### Computed volume per atom and maximum atomic spin moment across crystals that contain oxygen

For 12 crystals that contain oxygen, we calculated volume per atom and maximum atomic spin moment with PBE+U, using VASP. The results are given in the following table. Only the mean atomic mass is not a calculated quantity here. It is fixed by the formula. It should be kept in mind that these calculations do not establish whether each crystal can actually be made. Some are known only as computed structures.

```
crystal	mean atomic mass (u)	volume per atom (Å³)	max. spin moment of an atom (μB)
Sr2VBiO6 (I4mm)	53	16.17	0.0
BaVSi2O7 (Cmcm)	32	13.68	1.1
Cd7NiO8 (Cm)	61	16.35	1.8
Ba3LaCrO6 (R-3c)	64	17.11	2.9
Li2Cr3CoO8 (P-1)	25	10.07	2.9
Ca2InCoO5 (Cc)	37	13.25	3.0
CrCuO3 (Cc)	33	10.83	3.0
Ba3MgMnO6 (R-3c)	53	15.26	3.1
BaMn2Sb2O7 (C2)	50	17.27	3.8
K14Fe2O9 (P1)	32	22.80	4.2
RbTiFeO4 (Imm2)	36	19.81	4.2
Mn3TlFe4O12 (C2/m)	39	10.76	4.3
```

Of all entries, Sr2VBiO6 shows the smallest maximum atomic spin moment, 0.0 μB, and Mn3TlFe4O12 the largest, 4.3 μB. No clear connection between the volume per atom and the maximum atomic spin moment can be seen in these data. Crystals that contain iron, of which there are 3, show a mean maximum atomic spin moment of 4.2 μB, while the other crystals average 2.4 μB. A similar volume per atom does not imply a similar maximum atomic spin moment here. For Sr2VBiO6 the volume per atom is 16.17 Å³ and the maximum atomic spin moment 0.0 μB, for Cd7NiO8 the volume per atom is 16.35 Å³ and the maximum atomic spin moment 1.8 μB.